### Properties of crystals that contain oxygen: band gap and effective electron mass

The table below lists the band gap and effective electron mass of 14 crystals that contain oxygen, calculated with WC in GPAW 26.7.0. Before these calculations, all structures had been relaxed using PBEsol.

| crystal | structure | band gap (eV) | electron mass (mₑ) |
|---|---|---|---|
| Li3NbO4 | I-42m | 5.30 | 2.4 |
| Ba2NiPtO6 | P3m1 | 0.81 | 2.1 |
| HfTiRu2O8 | P4mm | 0.75 | 1.9 |
| Ba2TaGaO6 | Fm-3m | 3.91 | 1.1 |
| ZrO2 | P3_121 | 4.63 | 1.0 |
| WO3 | P2_1/c | 1.49 | 0.6 |
| LiBiO3 | R-3c | 0.73 | 0.5 |
| ScGaCu2O4 | C2/m | 1.32 | 0.5 |
| Li3BiO4 | I-42m | 1.43 | 0.5 |
| LuYO3 | R32 | 4.21 | 0.4 |
| Ba2TiSnO6 | Amm2 | 2.23 | 0.4 |
| Li2Ga2S3O | Pc | 2.90 | 0.3 |
| AlGaIn2O6 | R3 | 2.13 | 0.2 |
| MgZn2O3 | P3m1 | 1.19 | 0.2 |

Within this set, the effective electron mass does not follow the band gap in any recognizable way.